Values of mean nearest-neighbour distance and density of states near the Fermi level are given for 11 crystals that contain hafnium. They were obtained from PBEsol calculations run in VASP 6.6.1. The column of mean atomic mass is obtained directly from the composition.

```
crystal     structure  mean nearest-neighbour distance (Å)  DOS within 0.2 eV of the Fermi level (states/eV per atom)  mean atomic mass (u)
ZrHfV2N4       P4/mmm                               2.1601                                                       0.72                 53.45
Hf2Mo2CN3       P-6m2                               2.2214                                                       0.49                 75.36
HfNiSi2        Pmn2_1                               2.4384                                                       0.29                 73.34
HfMnB           P-62m                               2.3364                                                       0.64                 81.41
ZrHfGeSe6        P3m1                               2.6887                                                       0.37                 90.69
Hf3CN             R-3                               2.2370                                                       0.65                112.30
HfTa2O6         P-3m1                               2.1246                                                       0.28                 70.71
HfTi4CN4          R3m                               2.1342                                                       0.37                 43.80
HfTa2SiC2       P-3m1                               2.2798                                                       0.58                 98.75
Hf2V2WC5         R-3m                               2.1571                                                       0.32                 70.28
HfCo3      Cu3Au type                               2.5916                                                       1.24                 88.82
```

Crystals with a higher mean atomic mass tend to have a larger mean nearest-neighbour distance. An exception is Hf3CN: its mean atomic mass is higher than that of HfNiSi2 (112.30 u against 73.34 u), yet its mean nearest-neighbour distance is smaller (2.2370 Å against 2.4384 Å). Of the crystals listed, ZrHfGeSe6 has the largest mean nearest-neighbour distance (2.6887 Å) and HfTa2O6 the smallest (2.1246 Å).